Longitudinal speed of sound, elastic constant C44 and elastic constant C13 of crystals of space group P3m1 that contain sulfur

The longitudinal speed of sound, elastic constant C44 and elastic constant C13 of 8 crystals of space group P3m1 that contain sulfur, calculated at the PET-MAD-S 1.6 level with UPET 0.3.1, are listed in the table.

\begin{tabular}{lrrr}
\hline
crystal & longitudinal speed of sound (km/s) & C44 (GPa) & C13 (GPa) \\
\hline
Hg4Te2SeS & 2.742 & 9.86 & 30.9 \\
MgZn2Cd3S6 & 4.657 & 16.84 & 43.5 \\
Mg6TeSe3S2 & 4.841 & 15.57 & 33.4 \\
Zn2Be2SeS3 & 5.986 & 38.78 & 40.5 \\
Cd4Te2SeS & 3.413 & 12.48 & 30.8 \\
MgCd5Se3S3 & 3.957 & 13.58 & 38.6 \\
CdHg2Te2S & 2.921 & 10.42 & 31.1 \\
Zn4Te2SeS & 4.188 & 24.57 & 31.4 \\
\hline
\end{tabular}

A broad positive correlation between elastic constant C44 and longitudinal speed of sound is observed, with a higher elastic constant C44 mostly going together with a higher longitudinal speed of sound. An exception is provided by Zn4Te2SeS and Mg6TeSe3S2: Zn4Te2SeS has the higher elastic constant C44 (24.57 GPa against 15.57 GPa), yet its longitudinal speed of sound is lower (4.188 km/s against 4.841 km/s).